### Films with (010) faces that contain selenium, work function and density of states near the Fermi level

Calculated work function and density of states near the Fermi level of 10 films with (010) faces that contain selenium are given below. Method: r2SCAN. Program: VASP 6.6.1. Structures: relaxed with PBEsol prior to these calculations.

```
crystal         crystal structure                     film  work function (eV)  DOS within 0.2 eV of the Fermi level (states/eV per atom)
Pd7Se2(010)                P2_1/c                    5.3 Å                4.72                                                        0.8
Co3Te4Se2(010)                  –   9 Å, Se at the surface                5.13                                                        0.8
V2CoSe4(010)                 C2/m                    6.7 Å                4.96                                                        0.7
Pt2Te3Se(010)                  Cm                    8.0 Å                4.99                                                        0.6
Ta2SeC(010)                  Imm2                    9.7 Å                4.57                                                        0.5
CuSe2(010)                   Pnnm                   15.3 Å                5.17                                                        0.5
Pt3TeSe4S(010)                 Cm                    5.7 Å                5.47                                                        0.4
AuSe(010)                    C2/m                    5.6 Å                4.85                                                        0.4
Ta2Se2O3(010)                   –  13 Å, Se at the surface                4.40                                                        0.4
Cu2GeSe2S(010)               Imm2                   11.5 Å                4.95                                                        0.2
```

In this table, density of states near the Fermi level does not follow work function in any clear way.